### Point defects in crystals that contain tantalum and their calculated maximum gap near the Fermi level and maximum shift of a host atom

For this numerical experiment the maximum gap near the Fermi level and maximum shift of a host atom of 9 point defects in crystals that contain tantalum were calculated with r2SCAN, using the unnamed code, and the results are collected in the following table.

\begin{tabular}{lrrrr}
\hline
crystal & crystal structure & defect & max. gap near the Fermi level (eV) & max. shift of a host atom (Å) \\
\hline
Ba2LaTaO6 & R-3 & Ta interstitial, cell of 31 atoms & 2.2 & 1.6 \\
Ta2O5 & Cm & Ta interstitial, cell of 43 atoms & 2.1 & 1.1 \\
ScHfTaO6 & P4\_2nm & Ta vacancy, cell of 35 atoms & 2.5 & 0.9 \\
Sr3TaAl3Si2O14 & P321 & O interstitial, cell of 47 atoms & 4.9 & 0.5 \\
Ba2ScTaO6 & P4/mmm & Sc-on-Ba antisite, cell of 30 atoms & 2.6 & 0.4 \\
LaYTa2O8 & C2 & Cu interstitial, cell of 25 atoms & 1.8 & 0.2 \\
TaRuSb & half-Heusler & Sb-on-Ru antisite, cell of 24 atoms & 0.4 & 0.2 \\
K2TaNbO6 & P4/mmm & O vacancy (next to 2 Ta), cell of 39 atoms & 2.2 & 0.1 \\
ScTaO4 & P2/c & Ta-on-Sc antisite, cell of 24 atoms & 3.9 & 0.1 \\
\hline
\end{tabular}

Comparing the maximum gap near the Fermi level with the maximum shift of a host atom, we find no consistent pattern in these data.